**Table of change in volume per atom and gap between filled and empty levels for vanadium-doped crystals that contain oxygen**

Below are calculated values of the change in volume per atom and gap between filled and empty levels for 20 vanadium-doped crystals that contain oxygen. The method is PBEsol, and the program is the unnamed code.

| crystal | crystal structure | defect | change in volume (%) | gap between filled and empty levels (eV) |
|---|---|---|---|---|
| LiTaO3 | R3c | V-doped, cell of 70 atoms | -0.69 | 2.81 |
| Ta2O5 | Cmmm | V-doped, cell of 28 atoms | -1.65 | 1.68 |
| MgO | rock salt | V-doped, cell of 54 atoms | 0.15 | 0.86 |
| Ca2SnO4 | Pbam | V-doped, cell of 28 atoms | -2.41 | 0.72 |
| Zr3GeO8 | I-42m | V-doped, cell of 24 atoms | -3.20 | 0.57 |
| HfTiPb2O6 | Pmm2 | V-doped, cell of 40 atoms | -0.05 | 0.46 |
| ZrHfSi2O8 | Cm | V-doped, cell of 36 atoms | 1.80 | 0.46 |
| CaTiGeO5 | C2/c | V-doped, cell of 32 atoms | -0.60 | 0.33 |
| MgZnSi2O6 | R3 | V-doped, cell of 40 atoms | 1.53 | 0.26 |
| HfO2 | P4_2/nmc | V-doped, cell of 48 atoms | -0.01 | 0.13 |
| Y2Si2O7 | C2/m | V-doped, cell of 33 atoms | 1.65 | 0.13 |
| MgMoO4 | C2/m | V-doped, cell of 24 atoms | -1.17 | 0.05 |
| SrSnO3 | Imma | V-doped, cell of 30 atoms | -2.38 | 0.04 |
| TiZnO3 | R-3 | V-doped, cell of 40 atoms | -0.37 | 0.00 |
| SrTiO3 | Amm2 | V-doped, cell of 30 atoms | -1.13 | 0.00 |
| Ba2ZrTiO6 | Fm-3m | V-doped, cell of 40 atoms | -1.26 | 0.00 |
| La2Ti2O7 | Fd-3m | V-doped, cell of 44 atoms | -0.32 | 0.00 |
| TiNiO3 | R-3 | V-doped, cell of 40 atoms | -0.53 | 0.00 |
| InGaZnO4 | R3m | V-doped, cell of 28 atoms | -2.08 | 0.00 |
| CaMoO4 | I4_1/a | V-doped, cell of 48 atoms | -0.45 | 0.00 |

The change in volume per atom ranges from -3.20 % for V-doped Zr3GeO8 to 1.80 % for V-doped ZrHfSi2O8. Knowing the change in volume per atom of a crystal here says little about its gap between filled and empty levels. The 3 crystals that contain silicon have a mean change in volume per atom of 1.66 %. For the others, the mean is -1.07 %.